### Volume per atom and density of crystals that contain indium

The table below lists the volume per atom and density of 15 crystals that contain indium, calculated with MACE-MPA-0 in MACE. The mean atomic mass was not a result of the calculations. It follows from the formula.

```
crystal,mean atomic mass (u),volume per atom (Å³),density (g/cm³)
InB3O6 (C2),24.32,12.476,3.2
Ca2LiInO4 (P4/mmm),33.24,13.690,4.0
Y2Sc3Al2InN8 (Pmm2),37.09,11.819,5.2
Sc4AlIn2N7 (I4mm),38.18,11.596,5.5
Al3InP4 (P-43m),39.96,22.104,3.0
Ga3InO6 (R32),42.00,10.752,6.5
Y2ScInN4 (P2/m),49.20,13.440,6.1
Al6GaInB4As12 (P1),53.70,20.767,4.3
AlIn4As2P3 (R3m),72.90,26.506,4.6
InCu (Imma),89.18,18.194,8.1
In6Sb2AsP3 (Cm),91.69,30.026,5.1
GaIn2 (CdI2 type),99.79,24.588,6.7
AlIn5Sb5P (Cm),103.40,33.245,5.2
InCoAu (P6_3/mmc),123.57,16.405,12.5
InBi (R-3m),161.90,30.423,8.8
```

- The largest volume per atom in the table was found for AlIn5Sb5P, at 33.245 Å³. The smallest volume per atom was that of Ga3InO6, at 10.752 Å³.
- As a tendency, a larger volume per atom went with a higher mean atomic mass in this table.
- Comparing AlIn4As2P3 with InCoAu gave an exception. AlIn4As2P3 had a larger volume per atom, 26.506 Å³ against 16.405 Å³, and still a mean atomic mass that was lower, 72.90 u against 123.57 u.
- The 4 crystals that contain phosphorus had a mean volume per atom of 27.970 Å³, the others one of 16.741 Å³.